### Computed elastic constant C33, elastic constant C12 and volume per atom of crystals of space group P4/mmm

For 12 crystals of space group P4/mmm, the table gives the elastic constant C33, elastic constant C12 and volume per atom as calculated with SevenNet-l3i5. The calculations were run in SevenNet.

| crystal | C33 (GPa) | C12 (GPa) | volume per atom (Å³) |
|---|---|---|---|
| Ti2CN | 511 | 159.2 | 10.0 |
| Cr6CoRuN2 | 512 | 179.8 | 10.7 |
| TiTaC2 | 668 | 226.8 | 10.8 |
| AlNi2Cu | 189 | 138.7 | 11.5 |
| ScInN2 | 276 | 106.8 | 12.3 |
| ZrVB2 | 423 | 185.3 | 12.7 |
| Al4CoCu2Rh | 222 | 157.7 | 12.9 |
| Ca2ZnCdO4 | 213 | 86.3 | 13.1 |
| Sr3Nb2SnO9 | 277 | 79.0 | 13.8 |
| CoNi3Ge8 | 117 | 88.0 | 15.2 |
| TiTaMo6 | 299 | 195.7 | 16.1 |
| BaSn2PbSe6 | 97 | 125.5 | 29.2 |

Looking down the columns, the crystals with the larger volume per atom usually have the lower elastic constant C33. Compare TiTaMo6 and AlNi2Cu: the volume per atom is larger for TiTaMo6 (16.1 Å³, against 11.5 Å³), but the elastic constant C33 is higher (299 GPa, against 189 GPa). The volume per atom ranges from 10.0 Å³ for Ti2CN to 29.2 Å³ for BaSn2PbSe6.